### Films that contain tantalum: mean nearest-neighbour distance and surface energy

For 10 films that contain tantalum we calculated the mean nearest-neighbour distance and surface energy with MACE-MPA-0+D3(BJ), using MACE 0.3.16, and collected the results in the table below.

| crystal | crystal structure | film | mean nearest-neighbour distance (Å) | surface energy (J/m²) |
|---|---|---|---|---|
| Ta2As3P(010) | Cm | 10.0 Å | 2.528 | 2.2 |
| TaAs(110) | I4_1md | 3.6 Å | 2.556 | 2.1 |
| TaAsP(100) | C2/m | 16.1 Å | 2.528 | 2.0 |
| LiTaO3(11-20) | R3c | 7.8 Å | 1.907 | 1.6 |
| Ba2YTaO6(110) | Fm-3m | 6.0 Å | 2.126 | 1.5 |
| Sr2TaGaO6(100) | I4/m | 11.1 Å | 2.042 | 1.4 |
| TaAlO4(001) | P2/c | 4.9 Å | 1.844 | 1.4 |
| Li2TaNbO6(11-20) | R-3 | 10.4 Å | 1.911 | 1.2 |
| Sc2TaNbO8(001) | Immm | 10.3 Å | 1.995 | 0.8 |
| TaNbO5(010) | P2_1/m | 7.7 Å | 1.882 | 0.8 |

A nearly equal mean nearest-neighbour distance does not mean a similar surface energy. LiTaO3(11-20) has 1.907 Å and 1.6 J/m², TaNbO5(010) has 1.882 Å and 0.8 J/m². Across the table, a larger mean nearest-neighbour distance tends to go with a higher surface energy.

Sc2TaNbO8(001) and TaAlO4(001) are an example where the tendency fails: the mean nearest-neighbour distance of Sc2TaNbO8(001) is larger (1.995 Å against 1.844 Å), and still its surface energy, 0.8 J/m², is lower than the 1.4 J/m² found for TaAlO4(001). If you separate the 7 crystals that contain oxygen from the others, their mean surface energy is 1.2 J/m², against 2.1 J/m² for the remainder.